**Crystals that contain mercury: density and mean nearest-neighbour distance**

Each row holds one of 15 crystals that contain mercury. The columns give the density and mean nearest-neighbour distance, calculated with rev-vdW-DF2 in Quantum ESPRESSO 7.5.

```
crystal             density (g/cm³)  mean nearest-neighbour distance (Å)
HgPbSb2Te5 (P3m1)             7.439                                 3.09
HgGeSb2Te5 (P3m1)             7.045                                 3.03
HgPbTe2 (P3m1)                7.123                                 2.92
HgCl2 (fluorite)              6.182                                 2.87
HgI (I4/mmm)                  7.632                                 2.72
HgCl2 (CdI2 type)             5.809                                 2.71
HgSe (zinc blende)            7.717                                 2.69
HgI2 (Cmc2_1)                 6.285                                 2.68
HgPbS2 (R3m)                  6.399                                 2.65
HgF (rock salt)              10.198                                 2.61
HgBr (I4/mmm)                 7.566                                 2.60
HgSnS2 (R3m)                  5.690                                 2.57
In2Hg3S6 (P3m1)               6.089                                 2.54
HgF (wurtzite)               10.335                                 2.43
HgSbI2N (Amm2)                5.890                                 2.40
```

Knowing the density of a crystal here gives no clear hint about its mean nearest-neighbour distance. Among these crystals, the mean nearest-neighbour distance is largest for HgPbSb2Te5 (3.09 Å). It is smallest for HgSbI2N (2.40 Å).